## Formation energy, lattice parameter a, band gap and density of crystals of space group F-43m

Listed below are the formation energy, lattice parameter a, band gap and density of 6 crystals of space group F-43m, as calculated using rSCAN and the GPAW code.

\begin{tabular}{lrrrr}
\hline
crystal & formation energy (eV/atom) & a (Å) & band gap (eV) & density (g/cm³) \\
\hline
LiMg2Ge & -0.111 & 6.690 & 0.00 & 2.844 \\
Mg2CuGe & 0.121 & 6.486 & 0.00 & 4.498 \\
Mg2AgGe & 0.074 & 6.732 & 0.00 & 4.987 \\
BaCaScTaO6 & -3.415 & 8.126 & 3.64 & 6.181 \\
KLaHfTiO6 & -3.372 & 8.005 & 2.86 & 6.480 \\
Mg2AuGe & -0.053 & 6.683 & 0.00 & 7.082 \\
\hline
\end{tabular}

The data indicate an inverse tendency: where the formation energy is higher, the band gap is mostly smaller. Down the group, the formation energy decreases at each step: Mg2CuGe 0.121 eV/atom, Mg2AgGe 0.074 eV/atom, Mg2AuGe -0.053 eV/atom.